Crystals that contain vanadium: refractive indices at 589 nm

Listed below are 10 crystals that contain vanadium with their refractive indices at 589 nm, as computed with PBEsol in VASP 6.6.1. The column of mean atomic mass depends only on the formula of each crystal, not on the calculations.

| crystal | structure | mean atomic mass (u) | refractive index at 589 nm |
|---|---|---|---|
| VCuO3 | R-3 | 32 | 2.35 |
| VIn3O6 | R3 | 49 | 2.13 |
| VN | rock salt | 32 | 0.83 |
| V2Ni5Pd5 | Pmmm | 77 | 3.10 |
| CaNbVO6 | Cm | 31 | 2.60 |
| ZrVN2 | P4/mmm | 43 | 1.14 |
| VPt8 | I4/mmm | 179 | 2.60 |
| LiVO3 | R-3 | 21 | 2.98 |
| VInO3 | R3c | 43 | 1.98 |
| VCu8 | I4/mmm | 62 | 2.97 |

The refractive index at 589 nm ranges from 0.83 for VN to 3.10 for V2Ni5Pd5. The refractive index at 589 nm does not vary in any consistent way with the mean atomic mass among these crystals.